This table collects 13 crystals of space group Pm. Their transverse speed of sound, maximum zone-centre phonon frequency without LO shift and formation energy were calculated with MACE 0.3.16 at the MACE-MPA-0 level.

| crystal | transverse speed of sound (km/s) | max. phonon at Γ, no LO shift (cm⁻¹) | formation energy (eV/atom) |
|---|---|---|---|
| AlCu3Ag3Sn | 1.60 | 236.25 | 0.006 |
| Fe5Ni4Pt3 | 2.60 | 228.38 | -0.132 |
| AlCd2Pd | 1.63 | 272.19 | -0.273 |
| HfCoNi2Si4 | 2.75 | 410.05 | -0.466 |
| NiPd2RuSi4 | 3.12 | 350.97 | -0.542 |
| NbPt4MoSi6 | 2.85 | 348.14 | -0.631 |
| Ti7IrSi8 | 3.69 | 388.15 | -0.701 |
| Ta2NbCN2 | 2.66 | 566.04 | -0.716 |
| Sc2AlGa3N6 | 4.23 | 638.86 | -0.822 |
| HfTiMo2N2 | 2.96 | 500.14 | -0.847 |
| YScAlN3 | 4.28 | 634.84 | -1.463 |
| TiCdH2O4 | 3.20 | 3237.32 | -1.934 |
| LuYSc2O6 | 3.31 | 573.02 | -3.683 |

Looking at formation energy and maximum zone-centre phonon frequency without LO shift side by side, most crystals with a higher formation energy show a lower maximum zone-centre phonon frequency without LO shift. One exception is HfCoNi2Si4. Its formation energy is higher than that of NbPt4MoSi6 (-0.466 eV/atom against -0.631 eV/atom), yet its maximum zone-centre phonon frequency without LO shift is higher (410.05 cm⁻¹ against 348.14 cm⁻¹). Of all entries, Fe5Ni4Pt3 has the lowest maximum zone-centre phonon frequency without LO shift and TiCdH2O4 the highest, at 228.38 cm⁻¹ and 3237.32 cm⁻¹ respectively. The mean maximum zone-centre phonon frequency without LO shift is 1375.20 cm⁻¹ for the 3 crystals that contain titanium and 425.87 cm⁻¹ for all the others.